## Point defects in crystals that contain lanthanum: calculated defect formation energy and maximum shift of a host atom

Using SevenNet with SevenNet-0, we computed the defect formation energy and maximum shift of a host atom of 8 point defects in crystals that contain lanthanum, and the table reports the results.

| crystal | crystal structure | defect | defect formation energy (eV) | max. shift of a host atom (Å) |
|---|---|---|---|---|
| NaLaSeO | R3m | Cu interstitial, cell of 29 atoms | 1.06 | 0.3 |
| LaLuO3 | P-3m1 | O vacancy (12-fold site), cell of 29 atoms | 6.16 | 0.2 |
| La3LuO6 | Cm | Lu interstitial, cell of 31 atoms | 3.55 | 0.6 |
| La2CuAgSb4 | P-4m2 | Ag-on-Sb antisite (site 2 of 3), cell of 32 atoms | 0.48 | 0.2 |
| LaPd5 | P6/mmm | La-on-Pd antisite (6-fold site), cell of 36 atoms | -1.49 | 0.4 |
| RbLaS2 | R-3m | S vacancy, −2% biaxial strain in the (0001) plane, cell of 27 atoms | 3.42 | 0.2 |
| BaLaAl2Si2 | P6/mmm | Si vacancy, cell of 35 atoms | 0.17 | 0.1 |
| LaIn3 | Cu3Au type | In-on-La antisite, cell of 32 atoms | 2.60 | 0.0 |

No systematic connection between the maximum shift of a host atom and the defect formation energy is apparent in these results.